**Computed density of states near the Fermi level, degree of spin polarisation near the Fermi level and maximum atomic spin moment for crystals that contain titanium**

The following table contains calculated values of the density of states near the Fermi level, degree of spin polarisation near the Fermi level and maximum atomic spin moment for 6 crystals that contain titanium. The calculations were performed in FLEUR with WC. Structural relaxation was carried out in advance with r2SCAN, not with the method used for the values reported here. The values of mean atomic mass were taken from the formulas and are not outputs of the calculations.

| crystal | structure | DOS within 0.2 eV of the Fermi level (states/eV per atom) | degree of spin polarisation (%) | max. spin moment of an atom (μB) | mean atomic mass (u) |
|---|---|---|---|---|---|
| TiCo | CsCl type | 1.1 | 25 | 0.87 | 53.40 |
| Ti3VN4 | Pm-3m | 0.6 | 20 | 0.56 | 31.32 |
| Ba2TiRuO6 | P4/mmm | 0.4 | 18 | 0.49 | 51.96 |
| TiCu7 | Fm-3m | 0.7 | 53 | 0.47 | 61.59 |
| TiHg | P4/nmm | 1.0 | 20 | 0.23 | 124.23 |
| Ti2Cu5AgW2 | P4mm | 0.5 | 2 | 0.22 | 88.90 |

As a rule, though not without exceptions, the crystals with the higher degree of spin polarisation near the Fermi level are also those with the higher density of states near the Fermi level. This does not hold for Ba2TiRuO6 and Ti2Cu5AgW2. The degree of spin polarisation near the Fermi level is 18 % for Ba2TiRuO6 and 2 % for Ti2Cu5AgW2, whereas the density of states near the Fermi level is 0.4 states/eV per atom for Ba2TiRuO6 and 0.5 states/eV per atom for Ti2Cu5AgW2, so that the density of states near the Fermi level of Ba2TiRuO6 is lower. The density of states near the Fermi level ranges from 0.4 states/eV per atom for Ba2TiRuO6 to 1.1 states/eV per atom for TiCo.